Computed shear modulus, electron–phonon coupling constant and density of states near the Fermi level for crystals that contain molybdenum

Using PBEsol as implemented in the unnamed code, we computed the shear modulus, electron–phonon coupling constant and density of states near the Fermi level of 12 crystals that contain molybdenum. The table below summarizes these values.

```
crystal      structure  shear modulus (GPa)  electron–phonon coupling λ  DOS within 0.2 eV of the Fermi level (states/eV per atom)
TaMoC2           P-3m1                  205                       0.920                                                      0.563
Al2Ru3Mo3          R32                   94                       0.873                                                      0.802
TiTaMo2           P2/m                   63                       0.807                                                      1.134
TiIrWMo          F-43m                  122                       0.751                                                      0.741
HfNbMo2N4         P2/m                  193                       0.701                                                      0.407
TaMo2N3          P-62m                  194                       0.695                                                      0.527
TiNbRuMo         F-43m                   98                       0.508                                                      0.752
PtIrWMo           Pmmm                  194                       0.430                                                      0.605
V2Mo       cubic Laves                   81                       0.366                                                      0.620
Pd3Mo           I4/mmm                  105                       0.294                                                      0.755
TaRh6Mo          P-6m2                  155                       0.265                                                      0.704
TaNbMo4           Cmmm                  111                       0.215                                                      0.444
```

The shear modulus ranges from 63 GPa for TiTaMo2 up to 205 GPa for TaMoC2. The density of states near the Fermi level and the shear modulus largely run against each other, so a higher density of states near the Fermi level mostly comes with a lower shear modulus. The trend does not hold for TaMoC2 and HfNbMo2N4. Although the density of states near the Fermi level of TaMoC2, 0.563 states/eV per atom, is higher than that of HfNbMo2N4, 0.407 states/eV per atom, its shear modulus is higher, at 205 GPa against 193 GPa. The mean shear modulus is 94 GPa among the 3 crystals that contain titanium and 148 GPa among the rest.